The table lists shear modulus and effective electron mass for 14 crystals of four elements. All values were calculated with PBE in the unnamed code.

\begin{tabular}{lrr}
\hline
crystal & shear modulus (GPa) & electron mass (mₑ) \\
\hline
HfTiPb2O6 (P4/mmm) & 87.0 & 0.277 \\
Mg3HgSeS3 (P3m1) & 17.4 & 0.184 \\
BaZrAg2Te4 (Cmm2) & 8.7 & 0.506 \\
Ti2SnPb3O9 (P4mm) & 32.2 & 0.525 \\
SrZrAg2S4 (Cmm2) & 19.9 & 0.568 \\
RbNaH2O2 (Pm) & 5.7 & 0.527 \\
AlGaIn4N6 (Cm) & 66.1 & 0.059 \\
CaMg2AsN (C2/m) & 24.9 & 0.171 \\
YAlGaN3 (Cc) & 66.3 & 0.679 \\
NaCuAg2I4 (P-42m) & 5.4 & 0.215 \\
ScAl3In2N6 (P3m1) & 65.9 & 0.239 \\
LaInCu2O4 (C2/m) & 26.1 & 0.520 \\
Mg2Zn4Se5S (P3m1) & 21.9 & 0.140 \\
LaScAl2O6 (P-3m1) & 67.0 & 0.414 \\
\hline
\end{tabular}

Of all entries, HfTiPb2O6 has the highest shear modulus (87.0 GPa). NaCuAg2I4 has the lowest (5.4 GPa). The effective electron mass and the shear modulus show no clear relation in this table.